For 10 crystals of space group P3m1 we calculated the density and mean nearest-neighbour distance with PET-OMAD-S, using UPET 0.3.1, and the results are collected in the following table. The mean atomic mass in the table is not a result of the calculations. It follows directly from the formula.

```json
[
  {"crystal": "CaPb2BiAs", "density (g/cm³)": 7.8, "mean nearest-neighbour distance (Å)": 3.0565, "mean atomic mass (u)": 148},
  {"crystal": "Zr3Ta2", "density (g/cm³)": 10.4, "mean nearest-neighbour distance (Å)": 3.0113, "mean atomic mass (u)": 127},
  {"crystal": "Si3Sn2Pb3", "density (g/cm³)": 6.8, "mean nearest-neighbour distance (Å)": 2.6983, "mean atomic mass (u)": 118},
  {"crystal": "CdPb2SeS2", "density (g/cm³)": 7.6, "mean nearest-neighbour distance (Å)": 2.8483, "mean atomic mass (u)": 112},
  {"crystal": "Al2In4Sb3P3", "density (g/cm³)": 4.8, "mean nearest-neighbour distance (Å)": 2.5640, "mean atomic mass (u)": 81},
  {"crystal": "TaW2Mo2C5", "density (g/cm³)": 12.7, "mean nearest-neighbour distance (Å)": 2.1825, "mean atomic mass (u)": 80},
  {"crystal": "AlAg", "density (g/cm³)": 6.9, "mean nearest-neighbour distance (Å)": 2.7274, "mean atomic mass (u)": 67},
  {"crystal": "Zn3CdSe2S2", "density (g/cm³)": 5.0, "mean nearest-neighbour distance (Å)": 2.4003, "mean atomic mass (u)": 66},
  {"crystal": "ZrTaNb4N6", "density (g/cm³)": 9.4, "mean nearest-neighbour distance (Å)": 2.1793, "mean atomic mass (u)": 61},
  {"crystal": "Ti3Nb3C4", "density (g/cm³)": 6.2, "mean nearest-neighbour distance (Å)": 2.1183, "mean atomic mass (u)": 47}
]
```

The mean atomic mass and the mean nearest-neighbour distance mostly rise together here. Not every pair fits. Al2In4Sb3P3 has a mean atomic mass of 81 u and AlAg one of 67 u, so the mean atomic mass of Al2In4Sb3P3 is higher, but the mean nearest-neighbour distance of Al2In4Sb3P3 is smaller: 2.5640 Å, compared with 2.7274 Å for AlAg. The largest mean nearest-neighbour distance belongs to CaPb2BiAs (3.0565 Å). The smallest mean nearest-neighbour distance belongs to Ti3Nb3C4 (2.1183 Å).